Point defects in crystals that contain cobalt: substitution energy, change in volume per atom and maximum atomic spin moment

Below are 16 point defects in crystals that contain cobalt with their substitution energy, change in volume per atom and maximum atomic spin moment. The values come from PBEsol calculations run in the unnamed code.

| crystal | crystal structure | defect | substitution energy (eV) | change in volume (%) | max. spin moment of an atom (μB) |
|---|---|---|---|---|---|
| In2CoAu2 | P3m1 | Cu-doped, cell of 30 atoms | 0.3 | −1.267 | 1.0 |
| AlFeCo2 | Heusler | Zn-doped, cell of 32 atoms | 1.1 | −0.231 | 2.7 |
| MnCo2Ge | Heusler | Al-doped, cell of 32 atoms | −0.5 | −0.205 | 2.9 |
| CoSi | CsCl type | Cu-doped, cell of 32 atoms | −0.1 | 0.007 | 0.6 |
| TiAlCo2 | Heusler | Ge-doped, cell of 32 atoms | 0.2 | 0.066 | 0.7 |
| LiCo2 | P6_3/mmc | Fe-doped, cell of 36 atoms | 0.0 | 0.185 | 2.4 |
| TiCo3 | Cu3Au type | Fe-doped, cell of 32 atoms | 0.2 | 0.201 | 1.5 |
| Co | hcp | Re-doped, cell of 36 atoms | 0.3 | 0.506 | 1.7 |
| Co3W | P6_3/mmc | Nb-doped, cell of 24 atoms | −0.4 | 0.524 | 0.3 |
| Co3Mo | P6_3/mmc | Nb-doped, cell of 24 atoms | −0.5 | 0.651 | 0.3 |
| CoPdSi | P-62m | Al-doped, cell of 27 atoms | 1.0 | 0.786 | 0.6 |
| LaCoO3 | R-3c | Ni-doped, cell of 40 atoms | 0.4 | 0.898 | 1.1 |
| Ga4FeCo3 | P4/mmm | Sn-doped, cell of 32 atoms | 1.0 | 1.754 | 0.0 |
| FeCoNi | I4mm | Pt-doped, cell of 27 atoms | −0.3 | 2.066 | 2.6 |
| MnCo2Si | Heusler | Sn-doped, cell of 32 atoms | 1.8 | 2.485 | 2.9 |
| Co2B | I4/mcm | P-doped, cell of 24 atoms | −0.1 | 2.745 | 1.0 |

Knowing the substitution energy of a crystal here says little about its maximum atomic spin moment.

These energies are for neutral defects. The pure elements serve as the source and sink of atoms.